### Table of band gap, mean nearest-neighbour distance and work function for films with (11-20) faces

None of the numbers below were measured. The band gap, mean nearest-neighbour distance and work function of these 14 films with (11-20) faces were calculated with PBEsol in VASP 6.6.1.

<table>
<tr><th>crystal</th><th>crystal structure</th><th>film</th><th>band gap (eV)</th><th>mean nearest-neighbour distance (Å)</th><th>work function (eV)</th></tr>
<tr><td>B2PN(11-20)</td><td>R3m</td><td>4.3 Å</td><td>0.00</td><td>1.6099</td><td>5.5</td></tr>
<tr><td>NbSiC2(11-20)</td><td>P6_3mc</td><td>4.8 Å</td><td>0.00</td><td>1.8776</td><td>4.1</td></tr>
<tr><td>HfWCN(11-20)</td><td>P3m1</td><td>4.5 Å</td><td>0.00</td><td>2.0733</td><td>4.0</td></tr>
<tr><td>Ta3Nb2N5(11-20)</td><td>–</td><td>7 Å, Nb at the surface</td><td>0.00</td><td>2.1374</td><td>4.1</td></tr>
<tr><td>Ca2N(11-20)</td><td>R-3m</td><td>5.3 Å</td><td>0.00</td><td>2.2285</td><td>2.4</td></tr>
<tr><td>Ag2O(11-20)</td><td>CdI2 type</td><td>7.7 Å</td><td>0.00</td><td>2.2467</td><td>5.2</td></tr>
<tr><td>Co3CuAg2(11-20)</td><td>–</td><td>8 Å, Cu at the surface</td><td>0.00</td><td>2.3667</td><td>4.5</td></tr>
<tr><td>AlAs(11-20)</td><td>NiAs type</td><td>5.6 Å</td><td>0.00</td><td>2.5073</td><td>5.2</td></tr>
<tr><td>NbMoAs2(11-20)</td><td>P-6m2</td><td>9.5 Å</td><td>0.00</td><td>2.5198</td><td>4.4</td></tr>
<tr><td>AuPd2Sn2(11-20)</td><td>P3m1</td><td>8.9 Å</td><td>0.00</td><td>2.6789</td><td>4.6</td></tr>
<tr><td>NbWMo(11-20)</td><td>P3m1</td><td>11.2 Å</td><td>0.00</td><td>2.6831</td><td>4.6</td></tr>
<tr><td>Ag2PdSn(11-20)</td><td>P3m1</td><td>4.6 Å</td><td>0.00</td><td>2.6876</td><td>4.5</td></tr>
<tr><td>ZnAg2Au3(11-20)</td><td>–</td><td>9 Å, Zn at the surface</td><td>0.00</td><td>2.7152</td><td>4.6</td></tr>
<tr><td>Zr5Hf3Al2(11-20)</td><td>–</td><td>8 Å, Al at the surface</td><td>0.00</td><td>2.9898</td><td>3.6</td></tr>
</table>

Whatever the work function, the mean nearest-neighbour distance seems to go its own way in this table.